The table lists the volume per atom and density of 7 crystals of space group P6/mmm that contain hydrogen, calculated with PBE in the unnamed code. The formula alone fixes the mean atomic mass, so it is not a result of the calculations.

| crystal | mean atomic mass (u) | volume per atom (Å³) | density (g/cm³) |
|---|---|---|---|
| Zr2H3 | 37.09 | 16.9 | 3.7 |
| HfBiH2 | 97.37 | 19.1 | 8.5 |
| HgH | 100.80 | 15.5 | 10.8 |
| H2Se | 27.00 | 14.5 | 3.1 |
| Ga3H5 | 26.78 | 12.0 | 3.7 |
| Ti4H | 38.50 | 15.4 | 4.1 |
| NbH8 | 11.22 | 9.7 | 1.9 |

The largest volume per atom in the table belongs to HfBiH2, 19.1 Å³, the smallest to NbH8, 9.7 Å³. Crystals with a larger volume per atom mostly have a higher mean atomic mass as well. Against this tendency, Zr2H3 has a larger volume per atom than HgH (16.9 Å³ against 15.5 Å³) and yet a lower mean atomic mass (37.09 u against 100.80 u). The volume per atom hardly differs between HgH (15.5 Å³) and Ti4H (15.4 Å³), while the mean atomic mass does (100.80 u against 38.50 u). Volumes from PBE tend to be slightly too large, which makes densities slightly too low.